Listed here are 6 point defects in crystals that contain oxygen with their maximum gap near the Fermi level and maximum atomic spin moment. The values were calculated with HSE06, using VASP.

| crystal | crystal structure | defect | max. gap near the Fermi level (eV) | max. spin moment of an atom (μB) |
|---|---|---|---|---|
| HfO2 | P4_2/nmc | 25% Co | 2.3 | 3.31 |
| SiO2 | P3_221 | V-doped, cell of 27 atoms | 3.0 | 0.93 |
| ZrO2 | Pca2_1 | Ca-doped, cell of 24 atoms | 3.2 | 0.54 |
| AlCuO2 | P6_3/mmc | Pd-doped, cell of 32 atoms | 1.1 | 0.54 |
| Ta3NbO10 | P1 | Ta vacancy (site 1 of 3), cell of 27 atoms | 3.5 | 0.44 |
| LuVO4 | I4_1/amd | 12.5% P | 1.5 | 0.35 |

Of the crystals listed, the Ta vacancy in Ta3NbO10 has the largest maximum gap near the Fermi level, at 3.5 eV, and Pd-doped AlCuO2 the smallest, at 1.1 eV. No consistent connection between the maximum gap near the Fermi level and the maximum atomic spin moment can be seen among these crystals.